The shear modulus, maximum zone-centre phonon frequency without LO shift and elastic constant C12 of crystals that contain phosphorus compared

Here we look at 13 crystals that contain phosphorus. Their shear modulus, maximum zone-centre phonon frequency without LO shift and elastic constant C12, given in the table, come from calculations with LDA carried out in CP2K.

```
crystal            shear modulus (GPa)  max. phonon at Γ, no LO shift (cm⁻¹)  C12 (GPa)
ZnPbAsP (P3m1)                   25.90                                   300      55.00
In2AsP (P3m1)                    29.81                                   311      48.07
In2AsP (I-42d)                   30.55                                   326      51.14
AlIn2Sb2P (I-4m2)                28.92                                   333      25.03
Al3As2P (P3m1)                   44.86                                   435      49.22
Al3AsP2 (P3m1)                   47.03                                   442      52.57
GaAlP2 (P-4m2)                   52.51                                   443      34.19
Al7AsP6 (R3m)                    48.38                                   485      54.65
Cr3GaP (Pm-3m)                   49.87                                   656       9.07
InBP2 (R3m)                      44.28                                   731      50.43
BP (wurtzite)                   171.88                                   824      61.39
B2PN (P3m1)                     204.43                                   989      88.53
B3PN2 (I-4m2)                   266.43                                  1056      48.11
```

- Of all the crystals in the table, B3PN2 has the highest maximum zone-centre phonon frequency without LO shift, 1056 cm⁻¹, and ZnPbAsP the lowest, 300 cm⁻¹.
- The maximum zone-centre phonon frequency without LO shift and the shear modulus tend to rise together: where the maximum zone-centre phonon frequency without LO shift is higher, the shear modulus is usually higher too.
- InBP2 and GaAlP2 go against this tendency. InBP2 has the higher maximum zone-centre phonon frequency without LO shift (731 cm⁻¹ against 443 cm⁻¹), yet its shear modulus is lower: 44.28 GPa against 52.51 GPa.
- The 4 crystals that contain boron have a mean maximum zone-centre phonon frequency without LO shift of 900 cm⁻¹, while the others average 415 cm⁻¹.